## Table of volume per atom, density and formation energy for crystals of space group P-6m2

The following table collects the calculated volume per atom, density and formation energy of 12 crystals of space group P-6m2. The calculations were carried out in CP2K 2026.2 at the PBE+D3(BJ) level. Mean atomic masses are included for reference. They are fixed by the formula and are not calculated quantities.

```
crystal       volume per atom (Å³)  density (g/cm³)  formation energy (eV/atom)  mean atomic mass (u)
Rb6AsP                       41.62             3.09                       -0.24                 77.34
Al3GaB4As4N4                 15.13             3.77                       -0.07                 34.35
Cs6AsP                       48.14             3.89                       -0.21                112.92
GaS                          21.43             3.94                       -0.77                 50.89
AlBSb2                       28.79             4.06                        1.06                 70.33
AlGa3B4As4N4                 15.58             4.23                        0.10                 39.69
ZnSiN2                       11.61             4.34                        0.35                 30.37
SiSn                         27.32             4.46                        0.15                 73.40
ZnGeN2                       13.17             5.23                        0.65                 41.51
Sr2Ag2PbAs                   27.52             6.77                       -0.50                112.18
AgAu2Sb                      21.69            11.94                        0.11                155.89
AgAu2Ge                      19.68            12.12                        0.16                143.61
```

The volume per atom ranges from 11.61 Å³ for ZnSiN2 to 48.14 Å³ for Cs6AsP. Crystals with a larger volume per atom tend to have a higher mean atomic mass as well. A counterexample is provided by AlBSb2 and AgAu2Ge. The volume per atom is 28.79 Å³ for AlBSb2 and 19.68 Å³ for AgAu2Ge, so that of AlBSb2 is larger. The mean atomic mass is 70.33 u for AlBSb2 and 143.61 u for AgAu2Ge, so that of AlBSb2 is lower.